A table of crystals of three elements with their formation energy and density of states near the Fermi level

We consider 9 crystals of three elements. Their formation energy and density of states near the Fermi level, given in the table, are results of PBEsol calculations carried out in VASP 6.6.1.

| crystal | structure | formation energy (eV/atom) | DOS within 0.2 eV of the Fermi level (states/eV per atom) |
|---|---|---|---|
| Al2Cu3Ag3 | R-3m | −0.0764 | 0.271 |
| Mn2CoPt | P4/mmm | −0.0957 | 0.545 |
| NbWMo5 | Fmm2 | −0.0333 | 0.525 |
| CaLiTl2 | F-43m | −0.2531 | 0.569 |
| TaCrC2 | P4/mmm | −0.1992 | 0.605 |
| AsTe3H | R-3 | 0.2290 | 0.467 |
| Ta2NbAl6 | C222 | −0.0740 | 0.721 |
| HfZn2Ge | P4/mmm | −0.3416 | 0.365 |
| ScZrHf2 | Pmm2 | −0.0109 | 0.791 |

Of the crystals in the table, AsTe3H has the highest formation energy, at 0.2290 eV/atom, and HfZn2Ge the lowest, at −0.3416 eV/atom. No clear tendency links the density of states near the Fermi level with the formation energy in this set of crystals.